Below are band gap and effective electron mass of 8 crystals that contain oxygen. The values come from LDA calculations run in VASP. All structures were relaxed with PBEsol before these calculations. The mass column is derived from the formula alone.

| crystal | structure | band gap (eV) | electron mass (mₑ) | mean atomic mass (u) |
|---|---|---|---|---|
| NaNO3 | R-3c | 2.914 | 2.3 | 17.0 |
| Li2GeO3 | Cmc2_1 | 3.660 | 0.5 | 22.4 |
| SnC2O6 | C2 | 2.638 | 0.7 | 26.5 |
| K2BrClO6 | R3m | 4.288 | 1.0 | 29.0 |
| MgGeO3 | Pnma | 3.017 | 0.4 | 29.0 |
| ZrTiO4 | Pnc2 | 3.077 | 2.5 | 33.8 |
| ScAgO2 | R3m | 1.875 | 0.5 | 46.2 |
| CuAuRe2O8 | I-4 | 0.690 | 1.0 | 63.4 |

Within these crystals, effective electron mass says little about band gap. Of all entries, ZrTiO4 shows the largest effective electron mass (2.5 mₑ) and MgGeO3 the smallest (0.4 mₑ).